The table lists lattice parameter a and density for 6 crystals of space group I4/mmm that contain aluminium. All values were calculated at the TPSS level with VASP 6.6.1.

```
crystal  a (Å)  density (g/cm³)
Al2GaN3   2.92            5.213
Al2Ru     3.13            6.205
ZrAl3     4.00            4.155
V2Al      3.11            5.108
HfAl3     3.97            6.378
TaAl3     3.84            6.924
```

Among the crystals listed, lattice parameter a is largest for ZrAl3 and smallest for Al2GaN3, with 4.00 Å and 2.92 Å respectively. The values of density give no clear indication of lattice parameter a here.